**Values of densities of states near the Fermi level for a set of crystals of space group P4/mmm**

For 14 crystals of space group P4/mmm, I calculated the densities of states near the Fermi level with PBEsol in VASP 6.6.1, and the results are in the table below. Before these calculations, I relaxed the structures with PBE. As for the mean atomic mass, that is taken from the formula rather than calculated.

```
crystal    DOS within 0.2 eV of the Fermi level (states/eV per atom)  mean atomic mass (u)
Al2CoPt                                                         0.36                 76.99
K2FeCuBr6                                                       0.59                 67.70
Ru2SiGe                                                         0.17                 75.71
MgFeO2                                                          0.44                 28.04
Na4Cd2CS2                                                       0.40                 43.66
Ca2TiRuO6                                                       0.34                 32.51
CaFeO2                                                          0.45                 31.98
AlPt                                                            0.35                111.03
Al2CoRh                                                         0.35                 53.95
Pd2SiGe                                                         0.52                 78.39
CoNiSi4                                                         0.20                 38.33
ZnFeO2                                                          0.48                 38.31
Fe2Ni2N                                                         0.91                 48.62
SrFeO2                                                          0.49                 43.87
```

I can't see any clear relation between the mean atomic mass and the density of states near the Fermi level in this table. Of all the crystals here, Fe2Ni2N has the highest density of states near the Fermi level (0.91 states/eV per atom) and Ru2SiGe the lowest (0.17 states/eV per atom).